### Calculated density and volume per atom of crystals that contain sulfur

Values: density and volume per atom of 13 crystals that contain sulfur, obtained from MACE-MPA-0 calculations run in MACE. The mean atomic mass is not a calculated result but follows from the formula.

| crystal | mean atomic mass (u) | density (g/cm³) | volume per atom (Å³) |
|---|---|---|---|
| ScBi3S2O4 (Amm2) | 80.00 | 7.7 | 17.17 |
| HfTeS (F-43m) | 112.72 | 6.6 | 28.48 |
| CdHg3S4 (P-43m) | 105.30 | 6.5 | 26.92 |
| BiSI (Pnma) | 122.65 | 6.1 | 33.62 |
| Zr3S (R-3c) | 76.43 | 5.9 | 21.64 |
| Sn3PbS4 (Pm-3m) | 86.45 | 5.6 | 25.64 |
| Cu2HgGeS4 (I-4) | 66.07 | 5.3 | 20.60 |
| NaLi2Bi3S6 (C2/m) | 71.35 | 5.2 | 22.74 |
| NbSO (Pmn2_1) | 46.99 | 5.0 | 15.68 |
| ZnS (NiAs type) | 48.72 | 4.9 | 16.64 |
| Ge4SeS3 (R3m) | 58.21 | 4.4 | 21.79 |
| SiSn3S8 (Immm) | 53.39 | 3.9 | 22.60 |
| Mg3ZnS4 (P3m1) | 33.32 | 2.5 | 22.44 |

At the extremes of volume per atom stand BiSI with 33.62 Å³ and NbSO with 15.68 Å³. Where the volume per atom is larger, the mean atomic mass tends to be higher too. Compare SiSn3S8 and ScBi3S2O4: the volume per atom is 22.60 Å³ against 17.17 Å³, so larger for SiSn3S8, but the mean atomic mass of SiSn3S8, 53.39 u, is lower than the 80.00 u of ScBi3S2O4. Mg3ZnS4 is another exception: its volume per atom is larger than that of Cu2HgGeS4 (22.44 Å³ against 20.60 Å³), yet its mean atomic mass of 33.32 u is lower than the 66.07 u of Cu2HgGeS4. With volume per atom 22.74 Å³ for NaLi2Bi3S6 and 22.44 Å³ for Mg3ZnS4, the two are close, yet their mean atomic masses differ clearly: 71.35 u against 33.32 u.